Results for crystals that contain nitrogen: c-axis lattice thermal conductivity at 300 K and static permittivity

Each of the 9 crystals that contain nitrogen in the table was calculated with PBEsol in VASP, and the columns give the resulting c-axis lattice thermal conductivity at 300 K and static permittivity. It is not clear from calculations of this kind whether all of these crystals can be made. Some are known only on paper.

```
crystal     structure  c-axis lattice thermal conductivity at 300 K (W/(m K))  static relative permittivity
Si3N4          P6_3/m                                                  260.98                           8.2
ScAl2GaN4         I-4                                                   43.92                          10.5
Al2Ga3InN6      P-4m2                                                   35.98                          10.5
GaAlN2         P4/mmm                                                   22.03                          30.5
Hf2N2O         I4/mmm                                                   17.47                          12.5
Li2CN2         I4/mmm                                                   13.06                           5.1
Hf2SN2          P-3m1                                                    8.29                          22.6
Li2ZrN2         P-3m1                                                    7.80                          33.9
Sc2Ga3InN6      P-3m1                                                    5.08                          45.0
```

As a tendency, static permittivity and c-axis lattice thermal conductivity at 300 K move in opposite directions across these crystals. The tendency does not hold for ScAl2GaN4 and Li2CN2. With 10.5 against 5.1, ScAl2GaN4 leads in static permittivity, while its c-axis lattice thermal conductivity at 300 K of 43.92 W/(m K) is higher than the 13.06 W/(m K) of Li2CN2.